### Computed band gaps across crystals of space group Fm-3m that contain chlorine

For 8 crystals of space group Fm-3m that contain chlorine, we calculated the band gaps with LDA as implemented in Quantum ESPRESSO 7.5. Structural relaxation was carried out earlier with a separate method, PBE. The calculations do not provide the mean atomic mass. It is obtained from the formula of each crystal. LDA usually gives band gaps that are smaller than those measured.

```
crystal,band gap (eV),mean atomic mass (u)
Cs2PdCl6,1.35,65
Li6CdCl8,3.84,29
Cs2AgAsCl6,1.13,66
Li6HgCl8,2.21,35
Li6CuCl8,0.00,26
Rb2PdCl6,1.18,54
Cs2TeCl6,2.65,67
Li6ZnCl8,4.12,26
```

Li6ZnCl8 shows the largest band gap, 4.12 eV. At the other end, Li6CuCl8 has the smallest band gap, 0.00 eV. In this table, the band gap and the mean atomic mass show no clear relation. The band gap decreases steadily along the series Li6ZnCl8 4.12 eV, Li6CdCl8 3.84 eV, Li6HgCl8 2.21 eV, in which a single element moves down its group.